**Computed outward shift of the neighbours, defect formation energy and maximum shift of a host atom of selected point defects in crystals that contain sulfur**

The outward shift of the neighbours, defect formation energy and maximum shift of a host atom of 7 point defects in crystals that contain sulfur were calculated with PBEsol, using VASP, and are collected in the table.

| crystal | crystal structure | defect | mean outward shift of neighbours (Å) | defect formation energy (eV) | max. shift of a host atom (Å) |
|---|---|---|---|---|---|
| Sr2SnS4 | Ama2 | Sn vacancy, cell of 27 atoms | -0.65 | 3.386 | 2.7 |
| K3Na3B2S6 | P-1 | B-on-S antisite (site 1 of 3), cell of 28 atoms | 0.22 | 5.555 | 0.9 |
| SnS2 | Fd-3m | S vacancy, cell of 23 atoms | 0.08 | 1.620 | 0.5 |
| Co2NiS4 | spinel | Ni-on-S antisite, cell of 28 atoms | 0.12 | 3.340 | 0.2 |
| Zn4CdS5 | R3m | Cd-on-Zn antisite (site 1 of 4), cell of 30 atoms | 0.15 | 0.466 | 0.2 |
| NbCo2SbS2 | Pmn2_1 | S vacancy (next to 3 Co and 1 Nb), cell of 23 atoms | -0.07 | 2.737 | 0.1 |
| Mg3Zn5Se4S4 | Pm | Zn vacancy (site 4 of 5), cell of 31 atoms | -0.01 | 3.876 | 0.1 |

The table reveals no consistent connection between defect formation energy and maximum shift of a host atom. The energies given are for neutral defects, where atoms are exchanged with the pure elements.